In a series of UPET calculations with PET-OMAD-S, the Grüneisen parameter, Young's modulus and linear thermal expansion coefficient at 300 K were determined for 11 crystals of two elements, and the table summarizes the outcome.

```
crystal    structure  Grüneisen parameter at 300 K  Young's modulus (GPa)  linear thermal expansion at 300 K (×10⁻⁶/K)
Pd3Sn     Cu3Au type                         2.473                 169.43                                        12.88
NiH        rock salt                         1.363                 274.68                                         7.76
CaHg       CsCl type                         1.774                  55.79                                        23.84
SnC      zinc blende                         0.866                 199.40                                         4.34
VPt           P4/mmm                         2.145                 387.48                                         7.91
RuSe2           Pnnm                         1.586                 194.61                                         8.43
ScAg4           I4/m                         2.002                 110.65                                        14.26
Al3Ag         P4/mmm                         2.264                  92.55                                        19.97
CdP4          P2_1/c                         0.652                  60.63                                         6.41
YCu5          P6/mmm                         1.527                 121.37                                        12.45
NbMo2         I4/mmm                         1.489                 212.55                                         5.35
```

Within the table, CaHg has the largest linear thermal expansion coefficient at 300 K, at 23.84 ×10⁻⁶/K, while SnC has the smallest, at 4.34 ×10⁻⁶/K. As a rule, though not without exceptions, the crystals with a larger Grüneisen parameter are also those with a larger linear thermal expansion coefficient at 300 K.

One pair that departs from this trend is Pd3Sn and CaHg. Although the Grüneisen parameter of Pd3Sn is larger (2.473 compared with 1.774), its linear thermal expansion coefficient at 300 K of 12.88 ×10⁻⁶/K is smaller than the 23.84 ×10⁻⁶/K found for CaHg. A second departure from this tendency appears for VPt and YCu5: although VPt has the larger Grüneisen parameter (2.145 against 1.527), its linear thermal expansion coefficient at 300 K of 7.91 ×10⁻⁶/K is smaller than the 12.45 ×10⁻⁶/K found for YCu5.